Point defects in crystals that contain nitrogen compared by outward shift of the neighbours, defect formation energy, maximum gap near the Fermi level and maximum shift of a host atom

With PBE in VASP 6.6.1, we calculate the outward shift of the neighbours, defect formation energy, maximum gap near the Fermi level and maximum shift of a host atom of 12 point defects in crystals that contain nitrogen and list them below.

\begin{tabular}{lrrrrrr}
\hline
crystal & crystal structure & defect & mean outward shift of neighbours (Å) & defect formation energy (eV) & max. gap near the Fermi level (eV) & max. shift of a host atom (Å) \\
\hline
Si2GeN4 & Cc & Si-on-Ge antisite, cell of 28 atoms & -0.09 & -2.45 & 3.24 & 0.10 \\
Si5GeN8 & Pm & Si vacancy (site 5 of 5), cell of 27 atoms & 0.17 & 11.18 & 2.91 & 0.24 \\
Al3InN4 & P-43m & Al-on-In antisite, cell of 32 atoms & -0.20 & -3.27 & 2.46 & 0.20 \\
Al2GaBN4 & Fmm2 & B-on-Ga antisite, cell of 32 atoms & -0.28 & -0.54 & 2.28 & 0.45 \\
Mg2SiSnN4 & I-4 & Si-on-Sn antisite, cell of 40 atoms & -0.28 & -2.80 & 2.13 & 0.28 \\
GaAl3N4 & R-3m & N vacancy (next to 6 Al), cell of 31 atoms & 0.01 & 5.16 & 1.72 & 0.03 \\
ScN & zinc blende & Sc vacancy, cell of 31 atoms & 0.35 & 6.14 & 1.70 & 0.35 \\
AlBN2 & Cm & N vacancy (site 3 of 4), −0.5\% biaxial strain in the (001) plane, cell of 31 atoms & 0.16 & 5.10 & 1.34 & 0.62 \\
Ga3InN4 & P6\_3mc & N vacancy (site 2 of 2), cell of 31 atoms & -0.05 & 2.50 & 1.34 & 0.30 \\
GdInN2 & R-3m & N vacancy, cell of 27 atoms & 0.02 & 2.30 & 0.77 & 0.07 \\
Al2GaN3 & Cmc2\_1 & N-on-Al antisite (site 2 of 2), cell of 24 atoms & 0.01 & 9.00 & 0.40 & 0.34 \\
YScAlN3 & P3m1 & Y-on-Sc antisite, cell of 24 atoms & 0.06 & 0.81 & 0.36 & 0.08 \\
\hline
\end{tabular}

Where the defect formation energy is higher, the outward shift of the neighbours tends to be larger too. The tendency fails for the N-on-Al antisite in Al2GaN3 against the N vacancy in AlBN2: the defect formation energy of the N-on-Al antisite in Al2GaN3 is higher (9.00 eV versus 5.10 eV), and still its outward shift of the neighbours is smaller (0.01 Å versus 0.16 Å). The defect formation energy is highest for the Si vacancy in Si5GeN8 and lowest for the Al-on-In antisite in Al3InN4: 11.18 eV against -3.27 eV. The defects are neutral, and their energies refer to atoms exchanged with the pure elements.